# Crystals of space group C2/m: band gap and lattice parameter c

For a first look at crystals of space group C2/m, the table shows the band gap and lattice parameter c of 11 of them, as calculated with HISS+SOC in the unnamed plane-wave code. The mean atomic mass is worked out from the formula, not from the calculations.

| crystal | mean atomic mass (u) | band gap (eV) | c (Å) |
|---|---|---|---|
| MgP2O6 | 20.2 | 8.59 | 5.8815 |
| MgV2O6 | 24.7 | 5.14 | 6.8816 |
| MgNb2O6 | 34.0 | 6.46 | 6.6338 |
| MgSb2O6 | 40.4 | 4.57 | 6.6064 |
| MgBi2O6 | 59.8 | 2.62 | 6.6186 |
| BaW2O6 | 66.8 | 3.00 | 6.0346 |
| BaW2S6 | 77.5 | 1.58 | 7.2171 |
| GeSn2Se4 | 89.4 | 0.00 | 6.8610 |
| GeSn2Te2Se2 | 103.3 | 0.00 | 7.0557 |
| BaW2Se6 | 108.8 | 1.25 | 7.5703 |
| GeSn2Te4 | 117.2 | 0.00 | 7.3545 |

For BaW2O6 3.00 eV, BaW2S6 1.58 eV, BaW2Se6 1.25 eV, where one element moves down its group and the rest stays the same, the band gap drops from each crystal to the next. As a general tendency, the mean atomic mass is lower where the band gap is larger. BaW2Se6 and GeSn2Se4 go against this. With 1.25 eV, BaW2Se6 has the larger band gap (for GeSn2Se4 it is 0.00 eV), but the mean atomic mass of BaW2Se6, 108.8 u, is higher than that of GeSn2Se4, 89.4 u. Averaged over the 5 crystals that contain magnesium, the band gap is 5.48 eV. Over all the others, it is 0.97 eV.